The table below lists the basal-plane phonon-limited resistivity at 300 K, mean nearest-neighbour distance and basal-plane product of resistivity and mean free path of 8 crystals of two elements, all calculated with PBEsol in the unnamed plane-wave code.

```
crystal  structure  basal-plane phonon-limited resistivity at 300 K (μΩ cm)  mean nearest-neighbour distance (Å)  basal-plane product of resistivity and mean free path (×10⁻¹⁶ Ω m²)
ZrAs     NiAs type                                                    45.37                               2.7300                                                                19.51
Hf2S      P6_3/mmc                                                    43.97                               2.5958                                                                21.21
BaAu5       P6/mmm                                                    37.09                               2.8868                                                                19.48
TaP      NiAs type                                                    29.25                               2.5174                                                                19.32
TaRe        P4/nmm                                                    18.56                               2.7243                                                                 9.22
CuPt3       P4/mmm                                                    10.24                               2.6560                                                                 4.54
AgPt          R-3m                                                     3.74                               2.7665                                                                 7.40
Cu3Pt       I4/mmm                                                     2.90                               2.5805                                                                10.16
```

- Crystals with a larger basal-plane product of resistivity and mean free path tend to have a higher basal-plane phonon-limited resistivity at 300 K as well.
- Contrary to this tendency, Cu3Pt has a larger basal-plane product of resistivity and mean free path than CuPt3 (10.16 ×10⁻¹⁶ Ω m² against 4.54 ×10⁻¹⁶ Ω m²), while its basal-plane phonon-limited resistivity at 300 K is lower (2.90 μΩ cm against 10.24 μΩ cm).
- Of all the crystals here, ZrAs has the highest basal-plane phonon-limited resistivity at 300 K (45.37 μΩ cm), while Cu3Pt has the lowest (2.90 μΩ cm).
- A mean basal-plane phonon-limited resistivity at 300 K of 5.63 μΩ cm is found for the 3 crystals that contain platinum, against 34.85 μΩ cm for all the others.